**Calculated maximum shift of a host atom and maximum gap near the Fermi level for point defects in crystals that contain bismuth**

We have now calculated the maximum shift of a host atom and maximum gap near the Fermi level for 10 point defects in crystals that contain bismuth, using r2SCAN in the unnamed plane-wave code, and the results are collected in the table.

| crystal | crystal structure | defect | max. shift of a host atom (Å) | max. gap near the Fermi level (eV) |
|---|---|---|---|---|
| LaBi2IO4 | P4/mmm | I vacancy, cell of 31 atoms | 0.0 | 1.382 |
| SiBiTe3 | – | Te-on-Bi antisite, sheet, cell of 30 atoms | 0.0 | 1.146 |
| Bi2SO2 | I4/mmm | S vacancy, cell of 24 atoms | 0.1 | 1.010 |
| CaZnBiF | P4/nmm | Ca-on-Zn antisite, cell of 32 atoms | 0.1 | 0.573 |
| Al2In2BiP3 | Pm | Al-on-In antisite (next to 1 Bi and 3 P), cell of 32 atoms | 0.2 | 0.601 |
| KBiS2 | R-3m | Ar interstitial, cell of 29 atoms | 0.4 | 1.847 |
| NaTi2BiO6 | R3 | Bi-on-Ti antisite (6-fold site), cell of 40 atoms | 0.4 | 1.248 |
| BaSrBiCl | P4/mmm | H interstitial, cell of 33 atoms | 0.4 | 0.218 |
| Ba2TaBiO6 | R-3 | Ta-on-Ba antisite, cell of 40 atoms | 0.9 | 2.108 |
| Al3Ga3Bi2As4 | Cm | As interstitial, cell of 49 atoms | 2.1 | 0.237 |

The maximum gap near the Fermi level is largest for the Ta-on-Ba antisite in Ba2TaBiO6 and smallest for the H interstitial in BaSrBiCl, with values of 2.108 eV and 0.218 eV. As far as this table goes, the maximum gap near the Fermi level and the maximum shift of a host atom look unrelated. Averaged over the 4 crystals that contain oxygen, the maximum gap near the Fermi level is 1.437 eV. The other crystals average 0.770 eV.